# Lattice parameter b, mean nearest-neighbour distance and density for a set of crystals of space group Pmn2_1 that contain bismuth

We report the lattice parameter b, mean nearest-neighbour distance and density of 9 crystals of space group Pmn2_1 that contain bismuth. The values were obtained from PBE calculations in VASP.

```
crystal     b (Å)  mean nearest-neighbour distance (Å)  density (g/cm³)
NbBiO4       5.88                                 1.95             5.64
Li3BiO4      5.72                                 1.99             4.93
ZnBi2O6      5.85                                 2.11             7.61
CdBi2O6      5.87                                 2.15             7.73
OsBiP        5.76                                 2.47            12.11
GaNi2Bi      6.23                                 2.54            10.07
Ga6BiSbAs4   8.43                                 2.55             5.52
AlNiPdBi     6.35                                 2.60             9.50
InNi2Bi      6.55                                 2.64            10.24
```

The largest mean nearest-neighbour distance in the table belongs to InNi2Bi, at 2.64 Å, and the smallest mean nearest-neighbour distance to NbBiO4, at 1.95 Å. The mean nearest-neighbour distance mostly increases with the lattice parameter b, so a larger lattice parameter b usually means a larger mean nearest-neighbour distance.

A departure from this pattern appears for NbBiO4 and OsBiP. The lattice parameter b is larger for NbBiO4 (5.88 Å) than for OsBiP (5.76 Å), yet the mean nearest-neighbour distance is smaller for NbBiO4 (1.95 Å) than for OsBiP (2.47 Å). Despite a similar lattice parameter b, 5.72 Å for Li3BiO4 and 5.76 Å for OsBiP, the two crystals differ clearly in mean nearest-neighbour distance: 1.99 Å against 2.47 Å.